Using VASP with PBEsol, we calculated the maximum atomic spin moment and change in volume per atom of 18 point defects in crystals that contain nickel. The table summarizes the values.

| crystal | crystal structure | defect | max. spin moment of an atom (μB) | change in volume (%) |
|---|---|---|---|---|
| Fe3NiO4 | Pmmm | 8.33% Ga, +1% biaxial strain in the (001) plane | 3.6 | 0.0 |
| MnNi6Pt | Fm-3m | Fe-doped, cell of 32 atoms | 3.5 | −0.2 |
| MnFe2Ni9 | P4/mmm | 5.56% Li | 3.2 | 0.1 |
| ScNi5 | P6/mmm | 6.67% Mn | 3.0 | 1.3 |
| FeCoNiPd | Pmmm | 25% Ag | 2.9 | 3.0 |
| MnFe2Ni5 | Cmmm | 25% Al | 2.8 | 0.7 |
| FeNi3 | I4/mmm | 12.5% Cu | 2.8 | 0.0 |
| FeNiPt | P3m1 | 11.1% Ga | 2.7 | −0.6 |
| FeNi | P4/mmm | 25% Cu | 2.5 | 1.3 |
| ZnNi | P4/mmm | 6.25% Fe | 2.1 | 0.4 |
| NiF2 | P4_2/mnm | Li-doped, cell of 24 atoms | 1.8 | −2.0 |
| FeCo4Ni3 | P3m1 | 6.25% Ga | 1.8 | −0.8 |
| Mg3NiF8 | P2/m | 12.5% O | 1.7 | 1.2 |
| Fe2Ni2B3 | C2/c | 8.33% P | 1.3 | 2.4 |
| K2NiO2 | I4/mmm | Ba-doped, −1% biaxial strain in the (001) plane, cell of 25 atoms | 1.1 | −0.1 |
| Co3Ni3Sb2 | P4mm | 16.7% Cu | 0.6 | 0.8 |
| MnFeNi | P3m1 | 11.1% Co | 0.5 | −0.3 |
| NiPd | R-3m | 25% In | 0.5 | 3.9 |

The largest change in volume per atom in the table belongs to NiPd with 25% In (3.9 %), and the smallest belongs to Li-doped NiF2 (−2.0 %). Knowing the maximum atomic spin moment of a crystal in this table says little about its change in volume per atom.